I ran PBE+U calculations in VASP 6.6.1 for 13 crystals of space group P1. The table gives their net spin moment per atom, volume per atom and band gap on the k-point mesh. A gap below 0.1 eV counts as zero.

\begin{tabular}{lrrr}
\hline
crystal & net moment per atom (μB) & volume per atom (Å³) & gap on the k-point mesh (eV) \\
\hline
K2V2In2O7 & 0.31 & 14.46 & 0.84 \\
Li3Co3AgO6 & 0.00 & 11.81 & 0.70 \\
BaCr2P2O8 & 0.61 & 15.35 & 2.98 \\
Sr3Ca3V5O15 & 0.27 & 13.36 & 0.73 \\
BaV4Mn3O12 & 0.95 & 11.08 & 0.25 \\
NaLiCrO3 & 0.33 & 9.95 & 1.02 \\
Na6V2PtF18 & 0.07 & 14.75 & 2.09 \\
CdNi3O4 & 0.00 & 11.48 & 0.72 \\
Na6V2MnF18 & 0.18 & 14.01 & 1.92 \\
K2CrSi3O9 & 0.13 & 14.55 & 1.22 \\
Mn4B6O15 & 0.00 & 12.07 & 1.31 \\
Ca6Cr5O15 & 0.08 & 12.31 & 1.18 \\
Rb4CdCo3F12 & 0.45 & 16.71 & 3.18 \\
\hline
\end{tabular}

Crystals with a larger band gap on the k-point mesh mostly have a larger volume per atom as well. It is a tendency, not a strict rule. Against this, Mn4B6O15 has a larger band gap on the k-point mesh than K2V2In2O7 (1.31 eV against 0.84 eV). Its volume per atom, 12.07 Å³, is smaller than that of K2V2In2O7, 14.46 Å³. The volume per atom ranges from 9.95 Å³ for NaLiCrO3 to 16.71 Å³ for Rb4CdCo3F12.